Calculated density, Poisson's ratio and longitudinal speed of sound of 9 crystals that contain selenium are given below. Method: PBEsol+D3. Program: SIESTA 5.4.2.

```
crystal    structure  density (g/cm³)  Poisson's ratio  longitudinal speed of sound (km/s)
SrMgSe2         R-3m             4.58            0.253                                 4.7
Mg4SeO3        Pm-3m             3.71            0.196                                 7.7
GaTlSe2       I4/mcm             7.14            0.275                                 3.0
MgHgTeSe        Pmm2             5.91            0.390                                 3.2
MgGaInSe4        R3m             4.94            0.402                                 3.6
ZnCdSe2          R3m             5.55            0.380                                 3.9
Mg4TeSe3       P-43m             3.47            0.367                                 4.4
CdHgSeS         P3m1             6.88            0.409                                 3.6
Zn2TeSe       Pmn2_1             5.59            0.344                                 3.9
```

GaTlSe2 has the highest density in the table (7.14 g/cm³), Mg4TeSe3 the lowest (3.47 g/cm³). In most cases, the higher the density, the lower the longitudinal speed of sound.

Against the tendency: density 5.59 g/cm³ for Zn2TeSe and 4.94 g/cm³ for MgGaInSe4, longitudinal speed of sound 3.9 km/s and 3.6 km/s. The longitudinal speed of sound of Zn2TeSe is thus higher despite its higher density. Mean density: 4.52 g/cm³ for the 5 crystals that contain magnesium, 6.29 g/cm³ for the rest.